## Table: change in volume per atom and gap between filled and empty levels of point defects in crystals that contain oxygen

The table below lists the change in volume per atom and gap between filled and empty levels of 21 point defects in crystals that contain oxygen, all calculated with r2SCAN+D3(BJ) in the unnamed plane-wave code.

```
crystal    crystal structure                      defect  change in volume (%)  gap between filled and empty levels (eV)
AlGaO3                   R-3                    12.5% Zn                  1.23                                       0.0
HgO                     Pnma                    12.5% Bi                 -2.01                                       0.0
LiNbO3                   R3c   B-doped, cell of 40 atoms                 -1.22                                       0.0
La3SbO3                 C2/m  Ge-doped, cell of 28 atoms                 -0.42                                       0.0
GeO2                  P3_121   F-doped, cell of 27 atoms                  2.30                                       0.0
AlGa3O6                   R3  Sn-doped, cell of 40 atoms                  2.91                                       0.0
ScZn3AlO6                R3m  Ga-doped, cell of 44 atoms                  0.58                                       0.0
LaAlO3                  R-3c  Sn-doped, cell of 40 atoms                  3.12                                       0.0
TiO2                I4_1/amd  Sc-doped, cell of 30 atoms                  1.78                                       0.0
SrRu2O6                P-31m   F-doped, cell of 27 atoms                  2.27                                       0.2
GaAgO2                Pna2_1   P-doped, cell of 32 atoms                  2.03                                       0.3
MgSnO2                    Cm   N-doped, cell of 32 atoms                 -0.87                                       0.3
HfSiO4              I4_1/amd  Ru-doped, cell of 48 atoms                  1.99                                       0.4
ZrO2                  P2_1/c  Ru-doped, cell of 24 atoms                 -0.57                                       0.5
Ta2O5                   Pmmn                       5% Ge                  2.65                                       0.8
AsPO4                   Pnma  Ge-doped, cell of 48 atoms                  1.99                                       0.9
LuVO4                 I4_1/a                    3.12% Se                  3.19                                       1.5
SrO2                    Cmcm   Y-doped, cell of 36 atoms                 -1.35                                       1.6
Ga2O3                   C2/m   N-doped, cell of 30 atoms                  0.82                                       2.1
Al4Bi2O9                Pbam   S-doped, cell of 30 atoms                  4.03                                       2.8
BaGeB2O6                 R-3                    12.5% Al                  2.17                                       4.7
```

At the top of the range for change in volume per atom stood S-doped Al4Bi2O9 with 4.03 %, and at the bottom stood HgO with 12.5% Bi with -2.01 %. Across these crystals, the change in volume per atom showed no clear dependence on the gap between filled and empty levels.